Calculations with PET-MAD-S 1.6 in UPET provide the change in volume per atom and distance to the site's neighbours of the 11 point defects in crystals that contain sodium gathered in the table below.

| crystal | crystal structure | defect | change in volume (%) | mean distance to neighbours (Å) |
|---|---|---|---|---|
| Na2LiCuSe2 | P-6m2 | As-doped, cell of 54 atoms | 0.303 | 2.319 |
| NaCu4S4 | P-3m1 | 6.25% Cl | 1.102 | 2.540 |
| Na2TiCuS4 | P-6m2 | Ta-doped, cell of 32 atoms | 0.473 | 2.338 |
| NaBi | P4/mmm | Ge-doped, cell of 32 atoms | 0.617 | 3.404 |
| KNaLi6Pb2O8 | P1 | Ag-doped, cell of 36 atoms | 2.966 | 2.275 |
| Na3In2Ag | Fd-3m | Al-doped, cell of 24 atoms | -1.290 | 3.112 |
| BaNaLi4Si2 | Pmm2 | 6.25% Ga | -0.415 | 2.638 |
| NaPt3B | P6/mmm | 25% Se | 6.685 | 2.355 |
| Na3InO2 | Pmmm | Zn-doped, cell of 24 atoms | -0.210 | 1.774 |
| NaLaMg4Bi4 | P2/m | 6.25% Te | -0.017 | 3.177 |
| NaLi3S2 | Fd-3m | Zn-doped, cell of 24 atoms | 2.119 | 2.672 |

No clear connection between the change in volume per atom and the distance to the site's neighbours can be made out in this table. Among these crystals the distance to the site's neighbours is largest for Ge-doped NaBi, at 3.404 Å, and smallest for Zn-doped Na3InO2, at 1.774 Å.